**Computed bulk modulus and elastic constant C11 across crystals that contain fluorine**

This table gives the bulk modulus and elastic constant C11 of 13 crystals that contain fluorine as calculated with LDA in Quantum ESPRESSO 7.5.

| crystal | structure | bulk modulus (GPa) | C11 (GPa) |
|---|---|---|---|
| LiF | rock salt | 87.1 | 159.75 |
| CsGaF4 | I-4m2 | 28.9 | 53.77 |
| RbF | rock salt | 38.5 | 82.86 |
| CaF2 | fluorite | 101.8 | 186.21 |
| BaHF | half-Heusler | 51.5 | 79.41 |
| HgF2 | fluorite | 119.7 | 171.17 |
| RbGaF4 | I-4m2 | 33.9 | 62.23 |
| Sr2CaF6 | P-3m1 | 90.9 | 139.21 |
| NaF | rock salt | 61.5 | 135.05 |
| BaF2 | fluorite | 71.9 | 105.11 |
| CdF2 | fluorite | 127.0 | 203.60 |
| AgBiF4 | R-3m | 82.9 | 148.24 |
| BaGaO2F | P4/mmm | 152.1 | 264.95 |

The elastic constant C11 and the bulk modulus move mostly in the same direction: a higher elastic constant C11 usually goes with a higher bulk modulus. LiF and Sr2CaF6 go against this tendency: LiF has the higher elastic constant C11 (159.75 GPa against 139.21 GPa), yet its bulk modulus is lower, 87.1 GPa against 90.9 GPa. Of all crystals in the table, BaGaO2F has the highest bulk modulus, at 152.1 GPa, and CsGaF4 the lowest, at 28.9 GPa.